Listed below are the maximum gap near the Fermi level and distance to the site's neighbours of 14 point defects in crystals that contain antimony, as calculated with PBEsol in the unnamed plane-wave code.

```
crystal     crystal structure                             defect  max. gap near the Fermi level (eV)  mean distance to neighbours (Å)
PbSb2S3O3                  Cm         Ge-doped, cell of 27 atoms                                 0.7                            1.857
K2TaSbO6                Fm-3m          F-doped, cell of 40 atoms                                 1.5                            2.122
NbSbO4                 Pna2_1                           12.5% Sn                                 1.4                            2.187
Al2SbP                  P-4m2         Ge-doped, cell of 32 atoms                                 0.3                            2.440
Al6SbAs5                 P3m1         Hg-doped, cell of 48 atoms                                 0.7                            2.597
Al8SbAs7                   C2                           7.14% Sn                                 0.8                            2.627
Cs3K2AgSb2               R-3m         Cd-doped, cell of 32 atoms                                 0.9                            2.703
KSbO3                     R-3         Pb-doped, cell of 40 atoms                                 2.6                            2.723
Zr3Ni3Sb4               I-43d         Pt-doped, cell of 40 atoms                                 0.4                            2.729
InAlSb2                   R3m         Cd-doped, cell of 28 atoms                                 0.4                            2.753
SbS2                        –  Te-doped, sheet, cell of 30 atoms                                 1.1                            2.761
K2NbSbO6                 Pmm2         Sr-doped, cell of 40 atoms                                 0.5                            2.769
ScSbTe2Se                   –  Sn-doped, sheet, cell of 35 atoms                                 0.9                            2.884
Hf2AlPt2Sb              I-42d         Ta-doped, cell of 24 atoms                                 1.1                            2.925
```

Of all entries, Ta-doped Hf2AlPt2Sb has the largest distance to the site's neighbours (2.925 Å) and Ge-doped PbSb2S3O3 the smallest (1.857 Å). As far as this table goes, distance to the site's neighbours does not follow maximum gap near the Fermi level in any clear way.